Minimum direct gap and mean nearest-neighbour distance of crystals that contain oxygen

The following table covers 9 crystals that contain oxygen. Their minimum direct gap and mean nearest-neighbour distance are not measured values but results of r2SCAN calculations that I carried out with VASP 6.6.1.

```json
[
  {"crystal": "CsP2H5O8", "structure": "P-1", "minimum direct gap (eV)": 6.4, "mean nearest-neighbour distance (Å)": 1.32},
  {"crystal": "NaScO2", "structure": "R-3m", "minimum direct gap (eV)": 5.2, "mean nearest-neighbour distance (Å)": 2.21},
  {"crystal": "Ca3WO6", "structure": "Fm-3m", "minimum direct gap (eV)": 3.3, "mean nearest-neighbour distance (Å)": 2.14},
  {"crystal": "CdAgHCO3", "structure": "P-6m2", "minimum direct gap (eV)": 2.8, "mean nearest-neighbour distance (Å)": 1.62},
  {"crystal": "GaO", "structure": "Immm", "minimum direct gap (eV)": 2.3, "mean nearest-neighbour distance (Å)": 1.95},
  {"crystal": "ScTi2AgO6", "structure": "I-42m", "minimum direct gap (eV)": 2.1, "mean nearest-neighbour distance (Å)": 2.03},
  {"crystal": "MgZn5O6", "structure": "P3m1", "minimum direct gap (eV)": 1.5, "mean nearest-neighbour distance (Å)": 1.97},
  {"crystal": "SiPbO4", "structure": "F-43m", "minimum direct gap (eV)": 1.3, "mean nearest-neighbour distance (Å)": 1.68},
  {"crystal": "Zr7P4O8", "structure": "P-1", "minimum direct gap (eV)": 1.1, "mean nearest-neighbour distance (Å)": 2.20}
]
```

Of the crystals in the table, NaScO2 has the largest mean nearest-neighbour distance (2.21 Å) and CsP2H5O8 the smallest (1.32 Å). Across this set, the mean nearest-neighbour distance gives no reliable indication of the minimum direct gap. With a mean nearest-neighbour distance of 2.21 Å, NaScO2 is close to Zr7P4O8 at 2.20 Å. Their minimum direct gaps, 5.2 eV and 1.1 eV, are clearly different.